Calculations with PET-OMat-S in UPET 0.3.1 gave the longitudinal speed of sound, Young's modulus and volume per atom of the 16 crystals that contain nickel shown below.

```
crystal        structure  longitudinal speed of sound (km/s)  Young's modulus (GPa)  volume per atom (Å³)
In2Ni2Bi            P3m1                               3.029                     30                19.921
NiCuSnBi            Pmm2                               3.616                     89                19.480
NiGe2           fluorite                               4.408                     68                15.646
InNiCu2           P4/mmm                               4.574                    121                13.751
Ni3Pd2PtSiGe2         Pm                               4.696                    125                13.683
TaNi2Si             P4mm                               4.774                    103                12.836
Al3CoNiRh           Immm                               5.982                    141                12.480
CoNi4Cu2Pt          P3m1                               5.160                    194                11.882
Al3Ni12Hg         P4/mmm                               5.577                    188                11.732
Al8Fe4Co3Ni        Pm-3m                               7.367                    282                11.687
Fe5Ni               C2/m                               5.454                    173                11.572
AlCoNi2              R3m                               6.013                    198                11.536
Ni2Cu7             P-31m                               5.145                    162                11.501
Fe7Co5Ni2           P2/m                               5.272                    133                11.464
ZnNiSi2O6           C2/c                               6.361                    139                11.251
Co2Ni3              Immm                               5.896                    248                10.778
```

At the two ends of the range in Young's modulus stand Al8Fe4Co3Ni, with 282 GPa, and In2Ni2Bi, with 30 GPa. A higher longitudinal speed of sound generally goes with a higher Young's modulus. Compare ZnNiSi2O6 and CoNi4Cu2Pt. The longitudinal speed of sound is higher for ZnNiSi2O6 (6.361 km/s) than for CoNi4Cu2Pt (5.160 km/s), while the Young's modulus is lower for ZnNiSi2O6 (139 GPa) than for CoNi4Cu2Pt (194 GPa).